The table lists the band gap and effective hole mass of 10 crystals that contain sulfur, calculated with LDA in SIESTA. The crystal structures had been relaxed beforehand with PBE+D3(BJ).

| crystal | structure | band gap (eV) | hole mass (mₑ) |
|---|---|---|---|
| Ga2In2Se3S | P3m1 | 0.4 | 0.138 |
| MgPbSeS | P3m1 | 0.3 | 0.270 |
| W4Se7S | P3m1 | 0.7 | 0.908 |
| W3MoS4O4 | Cm | 0.7 | 0.507 |
| Sn3Se2S4 | P3m1 | 0.7 | 0.602 |
| Mo3SeS5 | Cm | 0.7 | 0.706 |
| Al4TeSe2S | P3m1 | 0.5 | 0.307 |
| Bi2S3 | Pnma | 1.1 | 1.282 |
| SiSeS | Pbam | 1.9 | 1.213 |
| GaIn3Se2S2 | R3m | 0.4 | 0.160 |

Of the crystals in the table, SiSeS has the largest band gap, 1.9 eV, and MgPbSeS the smallest band gap, 0.3 eV. In most cases, where the band gap is larger, the effective hole mass is larger too. Compare Ga2In2Se3S and MgPbSeS: the first has the larger band gap, 0.4 eV against 0.3 eV, but its effective hole mass is smaller, 0.138 mₑ against 0.270 mₑ.